The table lists minimum optical phonon frequency and Debye temperature for 20 crystals that contain zinc. All values were calculated with PET-OMat-S in UPET.

```
crystal      structure  min. optical phonon at Γ (cm⁻¹)  elastic Debye temperature (K)
ZnPd4Pb          P-6m2                              −34                         179.35
ZnSnTe2           R-3m                              −28                         167.58
MgZn2Hg3Te6       P3m1                               16                         158.78
HgZnTe2         P6_3mc                               19                         161.51
ZnCd5Te4Se2       P3m1                               20                         171.57
Mg2Zn4Te3S3       P3m1                               22                         244.37
Zn2CdHgO4         P3m1                               26                         257.39
Zn2AlAuTe4       I-42m                               29                         193.14
Zn5CdSe2S4        P3m1                               32                         292.18
Zn5TeSeS3          R3m                               36                         286.54
MnZnCd2O4         P3m1                               42                         285.65
Zn3In2            R-3m                               43                         169.45
Zn2NiAuGe2         R3m                               45                         191.63
V2Zn5Pt           C222                               50                         300.64
MgZnSe2           P3m1                               53                         249.49
Zn4TeSe3         P-43m                               63                         253.49
ZnAlAsS            R3m                               69                         365.14
ZnCuS2           P-4m2                               90                         274.72
ZnBe6Ni           R-3m                              104                         604.66
ZnCr4CoO8        F-43m                              177                         603.37
```

Sorting by minimum optical phonon frequency brings out a trend. A higher minimum optical phonon frequency generally means a higher Debye temperature. The tendency does not always hold. For MgZnSe2, the minimum optical phonon frequency is higher than for Zn5CdSe2S4 (53 cm⁻¹ against 32 cm⁻¹), and still its Debye temperature is lower (249.49 K against 292.18 K). Any negative value among the phonon frequencies stands for an imaginary frequency. The structure is then not stable in this form.